**Notes on ionisation energy, electron affinity and minimum direct gap in films with (11-20) faces**

Calculated ionisation energy, electron affinity and minimum direct gap for 8 films with (11-20) faces (r2SCAN+D3(BJ)-ATM, the unnamed code). The crystal structures used here come from relaxations done with r2SCAN.

| crystal | crystal structure | film | ionisation energy (eV) | electron affinity (eV) | minimum direct gap (eV) |
|---|---|---|---|---|---|
| Cd3Hg2Se2S3(11-20) | R3m | 6.4 Å | 5.81 | 4.29 | 1.524 |
| TiO2(11-20) | P6_222 | 9.5 Å | 7.56 | 4.16 | 3.400 |
| AlGa2AsP2(11-20) | P3m1 | 3.9 Å | 5.87 | 3.64 | 2.390 |
| LiNbO2(11-20) | P6_3/mmc | 7.2 Å | 3.03 | 2.48 | 0.546 |
| Zn4SeS3(11-20) | P3m1 | 9.6 Å | 6.20 | 3.32 | 2.875 |
| ZnCdSe2(11-20) | P3m1 | 10.3 Å | 5.99 | 3.96 | 2.030 |
| AlGa4As5(11-20) | R3m | 8.0 Å | 5.31 | 3.97 | 1.767 |
| GaInS3(11-20) | R3c | 6.4 Å | 6.50 | 4.90 | 1.605 |

Range of minimum direct gap: from 0.546 eV for LiNbO2(11-20) up to 3.400 eV for TiO2(11-20). Where the minimum direct gap is larger, the ionisation energy tends to be higher as well. The trend fails for AlGa2AsP2(11-20) and GaInS3(11-20). Although the minimum direct gap of AlGa2AsP2(11-20) is larger (2.390 eV, against 1.605 eV), its ionisation energy is lower, at 5.87 eV against 6.50 eV.